**Computed volumes per atom for a set of crystals of two elements**

Calculations with PBE in VASP 6.6.1 gave the volumes per atom of 14 crystals of two elements, which the table reports. The calculations do not determine the mean atomic mass, which the formula gives.

```
crystal             mean atomic mass (u)  volume per atom (Å³)
AlH2 (Pnnn)                           10                  14.6
BN (Pmmm)                             12                   6.3
Al4N3 (P-43m)                         21                  12.0
KC (P6/mmm)                           26                  24.3
GaH (I-43d)                           35                  12.4
IrB6 (P6/mmm)                         37                   8.8
Al3As (P4/mmm)                        39                  20.2
Cu4O (P6/mmm)                         54                  15.4
Ga3C (ReO3 type)                      55                  21.0
Sn3P4 (Cmmm)                          69                  25.5
InAs (Pmma)                           95                  23.3
In3Cl (Cu3Au type)                    95                  28.4
Sn2Te (Cm)                           122                  32.3
HfPt2 (fluorite)                     190                  20.3
```

Sn2Te shows the largest volume per atom in the table, 32.3 Å³. The smallest volume per atom, 6.3 Å³, belongs to BN. Crystals with a larger volume per atom tend to have a higher mean atomic mass. KC and Cu4O depart from this tendency. The volume per atom of KC is larger (24.3 Å³ against 15.4 Å³), but its mean atomic mass is lower (26 u against 54 u). For Al3As and HfPt2, the volume per atom nearly coincides (20.2 Å³, 20.3 Å³), while the mean atomic mass separates them (39 u, 190 u).

PBE usually gives volumes slightly larger than measured, and so densities slightly too low.